The 8 crystals of space group P2/m in the table are listed with their mean nearest-neighbour distance, density and formation energy. These were obtained from calculations with PBE in Quantum ESPRESSO.

```
crystal   mean nearest-neighbour distance (Å)  density (g/cm³)  formation energy (eV/atom)
Ta3IrO8                                2.0006            10.07                      -2.186
AlCu2Ag3                               2.7151             8.59                       0.024
TiTaC2                                 2.1802             9.80                      -0.838
TaVC2                                  2.1168            10.41                      -0.548
HfTaC2                                 2.2614            13.47                      -0.864
ZrTaC2                                 2.2685            10.23                      -0.830
IrRu3O8                                1.9569             8.05                      -0.973
Pb6SeS5                                3.0061             7.45                      -0.557
```

A larger mean nearest-neighbour distance generally goes with a higher formation energy. An exception: HfTaC2, with a larger mean nearest-neighbour distance than TaVC2 (2.2614 Å against 2.1168 Å), has a formation energy of -0.864 eV/atom, which is lower than the -0.548 eV/atom of TaVC2. Series with one element going down a group: TiTaC2 2.1802 Å, ZrTaC2 2.2685 Å, HfTaC2 2.2614 Å. The mean nearest-neighbour distance changes direction along it.